Crystals of two elements compared by volume per atom, density and band gap

Here are 7 crystals of two elements, each with its volume per atom, density and band gap as calculated by optB88-vdW. The calculations were run in VASP 6.6.1.

```
crystal	volume per atom (Å³)	density (g/cm³)	band gap (eV)
MgO (P4_2/mnm)	12.50	2.678	3.55
Cu2O (Pn-3m)	13.22	5.992	0.58
Al2Co (antifluorite)	14.98	4.170	0.00
Pt2Rh (I4/mmm)	15.18	17.974	0.00
InMo3 (P4/mmm)	17.24	9.695	0.00
MgS (P4_2/mnm)	23.70	1.975	3.37
MgSe (P4_2/mnm)	27.63	3.103	2.54
```

Crystals with a higher density tend to have a smaller band gap. The tendency does not hold everywhere. Compared with MgS, MgO has a higher density (2.678 g/cm³ against 1.975 g/cm³) but a larger band gap (3.55 eV against 3.37 eV). On average, the band gap is 3.15 eV for the 3 crystals that contain magnesium and 0.14 eV for the remaining ones.